Calculated minimum direct gaps of crystals that contain oxygen

Here are the calculated minimum direct gaps of 11 crystals that contain oxygen. Method: G0W0@PBE, run in VASP. The structures were relaxed beforehand with rev-vdW-DF2. Unlike the other columns, the mean atomic mass follows directly from the formula.

| crystal | structure | minimum direct gap (eV) | mean atomic mass (u) |
|---|---|---|---|
| MgGeO2 | P4mm | 3.29 | 32 |
| ZnO | rock salt | 3.16 | 41 |
| Ga2Cd2O5 | P-3m1 | 1.62 | 49 |
| WO2 | P6_3/mmc | 2.33 | 72 |
| SnPb3O4 | I4mm | 2.28 | 101 |
| Sn2OF2 | C2/m | 3.74 | 58 |
| ZnO | P4_2/mnm | 1.75 | 41 |
| Zn3H4O5 | P-3m1 | 3.50 | 23 |
| BaO | P4/nmm | 4.63 | 77 |
| Cd3H4O5 | P-3m1 | 1.91 | 35 |
| MoO3 | Cmcm | 1.47 | 36 |

Across the table, the minimum direct gap ranges from 1.47 eV for MoO3 to 4.63 eV for BaO. In this set, the minimum direct gap does not follow the mean atomic mass in any clear way.